Summary of density of states near the Fermi level and maximum atomic spin moment across crystals of three elements

The table lists density of states near the Fermi level and maximum atomic spin moment for 7 crystals of three elements, calculated with LDA in ABINIT. Before these runs, all structures were relaxed using PBE.

| crystal | structure | DOS within 0.2 eV of the Fermi level (states/eV per atom) | max. spin moment of an atom (μB) |
|---|---|---|---|
| CoMoSi | half-Heusler | 1.55 | 0.00 |
| CoCu2Sn | P4/mmm | 0.73 | 0.00 |
| Ni2PBr | R3m | 1.07 | 0.19 |
| NiMoSi | half-Heusler | 1.41 | 0.56 |
| Mn3ZnN | Pm-3m | 0.88 | 1.30 |
| VCrO4 | Cmmm | 0.38 | 2.13 |
| MnCuAs | P4/nmm | 0.32 | 3.11 |

Where the maximum atomic spin moment is larger, the density of states near the Fermi level is lower in most cases. Not every pair follows this. For NiMoSi the maximum atomic spin moment is 0.56 μB, for CoCu2Sn it is 0.00 μB, yet the density of states near the Fermi level of NiMoSi, at 1.41 states/eV per atom, is higher than the 0.73 states/eV per atom of CoCu2Sn. The density of states near the Fermi level ranges from 0.32 states/eV per atom for MnCuAs to 1.55 states/eV per atom for CoMoSi.